This table holds the maximum atomic spin moments of 11 crystals that contain thallium. The numbers come from r2SCAN calculations run in VASP 6.6.1. The structures used here come from an earlier relaxation with PBE+U, which is another method. The mean atomic mass is taken from the formula. It is not a result of the calculations.

| crystal | structure | max. spin moment of an atom (μB) | mean atomic mass (u) |
|---|---|---|---|
| V4TlO8 | P1 | 1.68 | 41 |
| Tl3Fe3Ge2O7 | P-1 | 3.58 | 69 |
| Sr3MnTlO6 | C2/c | 3.70 | 56 |
| V2TlO5 | Pmn2_1 | 0.89 | 48 |
| Li3Cr2TlF12 | P-3 | 2.86 | 31 |
| MnTlO3 | P6_3cm | 3.78 | 61 |
| KVTl2F6 | P-1 | 1.85 | 61 |
| VTl5HgO6 | P-31c | 0.00 | 105 |
| K2V3TlF12 | R-3m | 1.89 | 37 |
| MnTlFeF6 | C2/c | 4.57 | 48 |
| CrTlS2O8 | P321 | 2.81 | 37 |

Of all crystals in the table, MnTlFeF6 has the largest maximum atomic spin moment (4.57 μB). VTl5HgO6 has the smallest maximum atomic spin moment (0.00 μB). In this table, maximum atomic spin moment and mean atomic mass show no clear relation. 5 crystals in the table contain vanadium. Their mean maximum atomic spin moment is 1.26 μB. For the others, the mean is 3.55 μB.